The table lists 16 crystals that contain scandium. For each crystal it gives the band gap, effective electron mass and formation energy. All values were calculated with PBEsol in Quantum ESPRESSO.

\begin{tabular}{lrrr}
\hline
crystal & band gap (eV) & electron mass (mₑ) & formation energy (eV/atom) \\
\hline
Y2Sc2GaN5 (R3m) & 0.314 & 0.274 & -1.55 \\
Sc2Ga3InN6 (Pm) & 0.390 & 0.220 & -0.71 \\
Sc3AlN4 (Imm2) & 0.797 & 0.442 & -1.75 \\
Sc3InN4 (C2/m) & 0.942 & 0.477 & -1.52 \\
ScAgPt3O8 (R3m) & 1.170 & 1.343 & -1.06 \\
Y2ScAlGa4N8 (C2/m) & 1.313 & 0.501 & -0.87 \\
ScGa3In2N6 (P31m) & 1.454 & 0.189 & -0.54 \\
Sc3Al2GaN6 (Amm2) & 1.538 & 0.621 & -1.43 \\
ScGa5N6 (R3) & 2.206 & 0.210 & -0.77 \\
Sc3AlGa2N6 (Cm) & 2.687 & 0.322 & -1.29 \\
ScAl4Ga2InO12 (Pm) & 2.914 & 0.357 & -2.60 \\
LaScAl2O6 (Imm2) & 3.736 & 1.604 & -3.32 \\
Sc3InO6 (R3) & 3.980 & 0.579 & -3.12 \\
LaScHf2O7 (C2/c) & 4.144 & 0.577 & -3.45 \\
La2YScO6 (P2\_1/c) & 4.217 & 1.481 & -3.58 \\
Sc3AlO6 (R3) & 4.383 & 2.374 & -3.46 \\
\hline
\end{tabular}

The formation energy mostly falls as the band gap grows. A few crystals may break this pattern. ScGa3In2N6 and Y2Sc2GaN5 go against this tendency. ScGa3In2N6 has the larger band gap, 1.454 eV against 0.314 eV. Yet its formation energy is higher, -0.54 eV/atom against -1.55 eV/atom.

Compare also ScGa5N6 with Sc3AlN4. The band gap is larger for ScGa5N6, at 2.206 eV against 0.797 eV. The formation energy does not follow. For ScGa5N6 it is -0.77 eV/atom, and for Sc3AlN4 it is -1.75 eV/atom, so it is higher for ScGa5N6. The mean band gap is 3.506 eV for the 7 crystals that contain oxygen. It is 1.293 eV for the others. The band gaps here come from PBEsol. Such band gaps are usually smaller than measured ones. These results do not tell us whether every crystal here can be made. Some of them exist only on paper.